Calculated outward shift of the neighbours and maximum shift of a host atom of point defects in crystals that contain oxygen

For 14 point defects in crystals that contain oxygen, the outward shift of the neighbours and maximum shift of a host atom given below were obtained from SevenNet-0 calculations performed with SevenNet 0.13.0.

| crystal | crystal structure | defect | mean outward shift of neighbours (Å) | max. shift of a host atom (Å) |
|---|---|---|---|---|
| SiGeSn2O8 | Cmm2 | O vacancy (site 4 of 4), cell of 23 atoms | -0.03 | 0.27 |
| Li3CrO4 | Pmn2_1 | Li-on-Cr antisite, cell of 32 atoms | 0.19 | 0.87 |
| TiIrO4 | Pmmm | Ir vacancy (site 2 of 2), cell of 23 atoms | 0.17 | 0.24 |
| Mg3HgO4 | Cmmm | Hg-on-Mg antisite (site 1 of 2), cell of 32 atoms | 0.21 | 0.24 |
| ZrHfTi2O8 | Cmm2 | Zr-on-Ti antisite (site 2 of 2), cell of 24 atoms | 0.10 | 0.14 |
| Al3GaO6 | Cm | Al vacancy (site 3 of 3), cell of 29 atoms | 0.27 | 0.47 |
| ZnCdO2 | Cm | Zn vacancy (site 3 of 3), cell of 35 atoms | 0.45 | 0.91 |
| SrTiO3 | P6_3/mmc | O vacancy (6-fold site), cell of 29 atoms | 0.09 | 0.34 |
| Sc2O3 | C2/m | O vacancy (site 4 of 5), cell of 29 atoms | 0.10 | 0.12 |
| FeAgC2O6 | R-3 | O vacancy, cell of 29 atoms | 0.47 | 0.54 |
| PbTiO3 | P4mm | O vacancy (1-fold site), cell of 29 atoms | 0.79 | 0.79 |
| TiAl3O6 | R3 | Al vacancy (site 1 of 3), cell of 39 atoms | 0.18 | 0.29 |
| NaNiO2 | C2/m | O vacancy, cell of 35 atoms | 0.13 | 0.16 |
| ScAl2GaO6 | R3 | Al-on-Sc antisite, cell of 40 atoms | -0.21 | 0.21 |

The outward shift of the neighbours tends to be larger where the maximum shift of a host atom is larger, although the trend is not strict. An exception is the O vacancy in SiGeSn2O8: its maximum shift of a host atom (0.27 Å) is larger than that of the O vacancy in NaNiO2 (0.16 Å), yet its outward shift of the neighbours (-0.03 Å) is smaller than that of the O vacancy in NaNiO2 (0.13 Å). The maximum shift of a host atom is largest for the Zn vacancy in ZnCdO2 (0.91 Å) and smallest for the O vacancy in Sc2O3 (0.12 Å).